**Calculated volume per atom, longitudinal speed of sound, Young's modulus and minimum optical phonon frequency of crystals that contain carbon**

The volume per atom, longitudinal speed of sound, Young's modulus and minimum optical phonon frequency of 15 crystals that contain carbon were computed with SevenNet, using SevenNet-0, and are shown in the following table.

<table>
<tr><th>crystal</th><th>structure</th><th>volume per atom (Å³)</th><th>longitudinal speed of sound (km/s)</th><th>Young's modulus (GPa)</th><th>min. optical phonon at Γ (cm⁻¹)</th></tr>
<tr><td>Ti3Al3C5</td><td>P6_3/mmc</td><td>10.833</td><td>9.46</td><td>293</td><td>56.5</td></tr>
<tr><td>Ti2VCN2</td><td>P-3m1</td><td>9.633</td><td>8.83</td><td>270</td><td>105.0</td></tr>
<tr><td>TaSi7C8</td><td>R3m</td><td>10.898</td><td>8.74</td><td>269</td><td>60.1</td></tr>
<tr><td>VSiC2</td><td>P3m1</td><td>10.686</td><td>8.25</td><td>151</td><td>62.9</td></tr>
<tr><td>Zr6C5N</td><td>P-3m1</td><td>13.035</td><td>7.98</td><td>348</td><td>82.0</td></tr>
<tr><td>Si9C</td><td>I-4</td><td>18.055</td><td>7.70</td><td>103</td><td>159.4</td></tr>
<tr><td>Nb4Cr4CN3</td><td>Amm2</td><td>11.359</td><td>6.84</td><td>179</td><td>88.4</td></tr>
<tr><td>Hf2TiWC4</td><td>C2/m</td><td>11.388</td><td>5.93</td><td>298</td><td>89.7</td></tr>
<tr><td>Hf2Nb2C3</td><td>I4/mmm</td><td>13.501</td><td>5.93</td><td>254</td><td>105.2</td></tr>
<tr><td>Ti4W2CN</td><td>P-3m1</td><td>13.311</td><td>5.79</td><td>176</td><td>40.8</td></tr>
<tr><td>HfCrC2</td><td>R-3m</td><td>10.441</td><td>5.78</td><td>278</td><td>120.8</td></tr>
<tr><td>TaSi5Ge3C3</td><td>Cm</td><td>15.183</td><td>5.47</td><td>95</td><td>66.9</td></tr>
<tr><td>Zr2TeC</td><td>P6_3/mmc</td><td>18.485</td><td>5.44</td><td>169</td><td>65.6</td></tr>
<tr><td>TiTa3Cr2C6</td><td>P3</td><td>11.030</td><td>5.12</td><td>124</td><td>80.0</td></tr>
<tr><td>Hf2CN4</td><td>P-3m1</td><td>12.266</td><td>4.97</td><td>90</td><td>91.8</td></tr>
</table>

In this table, the minimum optical phonon frequency and the longitudinal speed of sound show no clear relation. The minimum optical phonon frequency ranges from 40.8 cm⁻¹ for Ti4W2CN to 159.4 cm⁻¹ for Si9C. Although Ti2VCN2 and Hf2Nb2C3 agree closely in minimum optical phonon frequency (105.0 cm⁻¹, 105.2 cm⁻¹), they differ clearly in longitudinal speed of sound (8.83 km/s, 5.93 km/s). Keep in mind that such calculations cannot tell us whether every one of these crystals can actually be made. Some are known only on paper.